## Calculated values of minimum direct gap, effective hole mass and effective electron mass for crystals that contain hafnium

Calculations with MS2 in GPAW yield the minimum direct gap, effective hole mass and effective electron mass for 7 crystals that contain hafnium. These values make up the table. A separate relaxation with r2SCAN supplied the crystal structures. The column of mean atomic masses is taken from the formulas rather than computed.

```
crystal	mean atomic mass (u)	minimum direct gap (eV)	hole mass (mₑ)	electron mass (mₑ)
HfSnO4 (P-4m2)	60	2.47	1.610	0.29
HfTiPb2O6 (P4mm)	74	2.83	0.512	0.31
HfSiO4 (P-4m2)	45	3.00	3.494	0.34
HfAl2PbO6 (P4/mmm)	54	3.01	0.443	0.49
BaHfAl2O6 (P4/mmm)	47	2.71	1.909	0.54
CaHfAl2O6 (P4/mmm)	37	3.11	0.814	0.58
HfO2 (fluorite)	70	4.03	0.702	0.83
```

Among these crystals, HfO2 reaches the largest minimum direct gap. The crystal with the smallest minimum direct gap is HfSnO4. Where the effective electron mass is larger, the minimum direct gap is usually larger too. Compare BaHfAl2O6 with HfSiO4. The effective electron mass is 0.54 mₑ for BaHfAl2O6 and 0.34 mₑ for HfSiO4. The minimum direct gap, however, is 2.71 eV for BaHfAl2O6 and 3.00 eV for HfSiO4, so it is smaller for BaHfAl2O6.